Calculated effective electron mass, effective hole mass and band gap of crystals that contain bismuth

In this exercise we work with 10 crystals that contain bismuth, whose effective electron mass, effective hole mass and band gap were computed at the PBEsol level in CP2K 2026.2. All geometries come from an earlier relaxation with r2SCAN. The mean atomic mass is not a calculated result: it follows directly from the formula.

\begin{tabular}{lrrrrr}
\hline
crystal & structure & electron mass (mₑ) & hole mass (mₑ) & mean atomic mass (u) & band gap (eV) \\
\hline
Sc2AlBiO6 & R3 & 0.90 & 5.480 & 42.2 & 2.655 \\
LiWBiO6 & Imma & 0.79 & 3.249 & 55.1 & 1.443 \\
HfPbBi2O6 & Pmm2 & 0.60 & 1.064 & 90.0 & 0.810 \\
TaPb2BiO6 & Amm2 & 0.52 & 0.588 & 90.0 & 1.559 \\
LaAl2BiO6 & P-3m1 & 0.44 & 1.737 & 49.8 & 2.072 \\
SrTa2Bi2O9 & I4/mmm & 0.42 & 1.495 & 72.2 & 2.154 \\
CaBiAsO6 & P312 & 0.40 & 3.636 & 46.7 & 1.839 \\
Rb2AgBiCl6 & Fm-3m & 0.36 & 0.399 & 70.0 & 1.585 \\
LaGa2BiO6 & I-42m & 0.33 & 1.522 & 58.3 & 2.303 \\
LaAl2BiO6 & R32 & 0.30 & 1.742 & 49.8 & 2.504 \\
\hline
\end{tabular}

Mean atomic mass and effective hole mass tend to move in opposite directions here, a higher mean atomic mass mostly coming with a smaller effective hole mass. Compare HfPbBi2O6 with Rb2AgBiCl6. With 90.0 u against 70.0 u, HfPbBi2O6 has the higher mean atomic mass, and still its effective hole mass is larger: 1.064 mₑ against 0.399 mₑ. The effective hole mass ranges from 0.399 mₑ for Rb2AgBiCl6 up to 5.480 mₑ for Sc2AlBiO6.

Measured band gaps are usually larger than those calculated with PBEsol.